### Calculated band gap, formation energy and lattice parameter c of crystals of space group I-4m2 that contain phosphorus

The table below contains 6 crystals of space group I-4m2 that contain phosphorus, together with their band gap, formation energy and lattice parameter c as calculated in GPAW with PBE+D3(BJ).

```
crystal    band gap (eV)  formation energy (eV/atom)   c (Å)
In3SbP2             0.00                       -0.12  18.268
Ga3BiP2             0.00                       -0.16  17.329
In3As2P             0.00                       -0.19  18.058
Ga3As2P             0.80                       -0.32  16.856
Al2GaAs2P           1.41                       -0.42  16.766
Al3As2P             1.43                       -0.46  16.787
```

Crystals with a larger band gap tend to have a lower formation energy.

Band gaps calculated with PBE+D3(BJ) are usually smaller than measured ones.